**Change in volume per atom, maximum gap near the Fermi level and distance to the site's neighbours of point defects in crystals that contain antimony**

Below are change in volume per atom, maximum gap near the Fermi level and distance to the site's neighbours for 10 point defects in crystals that contain antimony. They come from calculations with r2SCAN, carried out in VASP.

| crystal | crystal structure | defect | change in volume (%) | max. gap near the Fermi level (eV) | mean distance to neighbours (Å) |
|---|---|---|---|---|---|
| Ta2NbSbO10 | Cm | 5% N | −0.39 | 1.40 | 1.996 |
| Ga3Sb2As | I-4m2 | Si-doped, cell of 30 atoms | −0.44 | 0.42 | 2.435 |
| Al5Sb2As2P | Cm | S-doped, cell of 30 atoms | −2.65 | 1.10 | 2.469 |
| Al3InSb4 | P-43m | 12.5% Ge | −2.66 | 1.07 | 2.534 |
| IrSb3 | Im-3 | Rh-doped, cell of 32 atoms | −0.06 | 0.23 | 2.627 |
| Al6SbAs4P | C222 | 12.5% Te | 1.79 | 1.33 | 2.702 |
| AlGa3Sb4 | P-43m | Sn-doped, cell of 32 atoms | 2.32 | 0.45 | 2.853 |
| Y3Au3Sb4 | I-43d | 16.7% Hg | 1.60 | 0.56 | 2.997 |
| BaCdSbF | P4/nmm | 25% Te | 0.89 | 0.51 | 3.034 |
| Rb2KAu3Sb2 | R-3m | Ba-doped, cell of 32 atoms | −1.28 | 0.97 | 4.064 |

There is no clear link between distance to the site's neighbours and maximum gap near the Fermi level in this set. With distances to the site's neighbours of 2.435 Å and 2.469 Å, Si-doped Ga3Sb2As and S-doped Al5Sb2As2P are close in distance to the site's neighbours, yet the maximum gap near the Fermi level is 0.42 eV for Si-doped Ga3Sb2As and 1.10 eV for S-doped Al5Sb2As2P. The largest maximum gap near the Fermi level in the table belongs to Ta2NbSbO10 with 5% N (1.40 eV), the smallest to Rh-doped IrSb3 (0.23 eV).